Calculated values of the density of states near the Fermi level and substitution energy follow for 18 point defects in crystals that contain hafnium. The method is r2SCAN, and the program is VASP.

```
crystal,crystal structure,defect,DOS within 0.4 eV of the Fermi level (states/eV per atom),substitution energy (eV)
ZrHf3Ti2N6,C2/m,"Nb-doped, cell of 24 atoms",0.35,1.311
Hf2Ti2CN3,P4/mmm,"O-doped, cell of 32 atoms",0.36,-3.615
Zr2Hf2C3N,R-3m,"Bi-doped, cell of 32 atoms",0.12,7.192
HfV2,cubic Laves,"Mn-doped, cell of 24 atoms",1.83,0.852
HfTi4N5,R-3m,"O-doped, cell of 40 atoms",0.39,-1.576
ZrHfSi2,Amm2,"Ge-doped, cell of 24 atoms",0.30,0.336
Zr2HfTiSi4,Pm,"Nb-doped, cell of 32 atoms",0.31,0.220
Hf8C5,R-3m,"Zr-doped, cell of 26 atoms",0.38,0.076
HfTiN2,Pmmn,"Sn-doped, cell of 32 atoms",0.34,6.748
ZrHfN2,Pm,"O-doped, cell of 24 atoms",0.31,-1.068
Hf5Si3,P6_3/mcm,"Ge-doped, cell of 48 atoms",0.45,0.107
Hf5Te4,I4/m,"Cl-doped, cell of 27 atoms",0.52,0.578
Hf2Ti5NbSi8,Pmm2,"Na-doped, cell of 32 atoms",0.53,2.181
Hf2NbCN2,P3m1,"Mo-doped, cell of 24 atoms",0.26,3.109
HfTaNbC3,I4mm,"Sn-doped, cell of 30 atoms",0.27,5.391
Hf2Ta3NbC6,Pm,"F-doped, cell of 24 atoms",0.27,-1.776
HfNi2Si2,I4/mmm,"As-doped, cell of 45 atoms",0.49,0.597
Zr7HfN8,C2/m,"Pb-doped, cell of 32 atoms",0.31,6.936
```

The highest density of states near the Fermi level belongs to Mn-doped HfV2 (1.83 states/eV per atom), the lowest density of states near the Fermi level to Bi-doped Zr2Hf2C3N (0.12 states/eV per atom). Between the substitution energy and the density of states near the Fermi level there is no clear relation in this data.

The defects are neutral, and their energies refer to atoms exchanged with the pure elements.